Crystals of space group Pmma compared by band gaps

The rows hold 8 crystals of space group Pmma. Their band gaps are calculated values, obtained with HSE06@PBE in GPAW. rev-vdW-DF2 was used for the relaxation that preceded these calculations. The mean atomic mass was not computed. It is read off the chemical formula.

| crystal | mean atomic mass (u) | band gap (eV) |
|---|---|---|
| WMoTe4 | 131.7 | 1.1 |
| GaAlN2 | 31.2 | 2.6 |
| InBN2 | 38.4 | 1.4 |
| WBr2O2 | 75.1 | 1.8 |
| WMoSe4 | 99.3 | 1.3 |
| InAlN2 | 42.5 | 1.7 |
| AlBN2 | 16.5 | 3.5 |
| WMoS4 | 68.0 | 1.4 |

Where the band gap is larger, the mean atomic mass is mostly lower. Compare WBr2O2 with InBN2. The band gap is 1.8 eV for WBr2O2 and 1.4 eV for InBN2. The mean atomic mass is 75.1 u and 38.4 u. So WBr2O2 has the larger band gap and yet the higher mean atomic mass.

Down one group of the periodic table: WMoS4 1.4 eV, WMoSe4 1.3 eV, WMoTe4 1.1 eV. The band gap falls at each step. The 3 crystals that contain aluminium have a mean band gap of 2.6 eV. The others average 1.4 eV. At the top for band gap stands AlBN2, with 3.5 eV. At the bottom stands WMoTe4, with 1.1 eV.